A table of crystals of space group Cc with their mean nearest-neighbour distance and effective electron mass

The table below lists the mean nearest-neighbour distance and effective electron mass of 8 crystals of space group Cc, as calculated with PBE in CP2K 2026.2.

\begin{tabular}{lrr}
\hline
crystal & mean nearest-neighbour distance (Å) & electron mass (mₑ) \\
\hline
BiPO5 & 1.63 & 1.52 \\
AsPO5 & 1.60 & 0.74 \\
SbPO5 & 1.69 & 0.70 \\
Au2SnS3 & 2.37 & 0.66 \\
SiGeN2O & 1.70 & 0.43 \\
Au2PbS3 & 2.39 & 0.38 \\
Si2PbN4 & 1.79 & 0.23 \\
Ga2CdO4 & 1.92 & 0.19 \\
\hline
\end{tabular}

Among these crystals, BiPO5 has the largest effective electron mass and Ga2CdO4 the smallest. The effective electron mass and the mean nearest-neighbour distance tend to move in opposite directions: where the effective electron mass is larger, the mean nearest-neighbour distance is mostly smaller.

The tendency does not hold in every case. Compare Au2SnS3 and Si2PbN4: the former has the larger effective electron mass (0.66 mₑ against 0.23 mₑ), but its mean nearest-neighbour distance is larger (2.37 Å against 1.79 Å). The tendency also fails for Au2PbS3 compared with Ga2CdO4. The effective electron mass of Au2PbS3 is larger, 0.38 mₑ as opposed to 0.19 mₑ, yet Au2PbS3 has the larger mean nearest-neighbour distance, 2.39 Å as against 1.92 Å. Grouping the table, we obtain a mean effective electron mass of 0.99 mₑ for the 3 crystals that contain phosphorus and of 0.38 mₑ for all others. As one element descends its group in the series AsPO5 0.74 mₑ, SbPO5 0.70 mₑ, BiPO5 1.52 mₑ, the effective electron mass shows no consistent rise or fall.